Calculations with PBE in VASP gave basal-plane product of resistivity and mean free path and Poisson's ratio for 9 crystals of space group I4/mmm. The table collects the results.

| crystal | basal-plane product of resistivity and mean free path (×10⁻¹⁶ Ω m²) | Poisson's ratio |
|---|---|---|
| Zr2Zn | 9.33 | 0.3402 |
| TaW2 | 9.59 | 0.3049 |
| Ti2Zn | 9.73 | 0.3126 |
| Hf2Zn | 10.56 | 0.2830 |
| BaZn2B2 | 10.90 | 0.2807 |
| Hf2TaC3 | 13.60 | 0.1946 |
| TiAl3 | 14.20 | 0.1777 |
| Hf2TiC3 | 29.89 | 0.2028 |
| WSi2 | 54.38 | 0.1639 |

At 0.3402, Zr2Zn has the highest Poisson's ratio in the table. At the other end stands WSi2, with 0.1639. The Poisson's ratio and the basal-plane product of resistivity and mean free path tend to move in opposite directions in this table. The tendency fails for Ti2Zn and TaW2. The Poisson's ratio is 0.3126 for Ti2Zn and 0.3049 for TaW2. The basal-plane product of resistivity and mean free path is 9.73 ×10⁻¹⁶ Ω m² for Ti2Zn and 9.59 ×10⁻¹⁶ Ω m² for TaW2, so that of Ti2Zn is larger. Crystals that contain zinc number 4. Their Poisson's ratio averages 0.3041. The rest average 0.2088.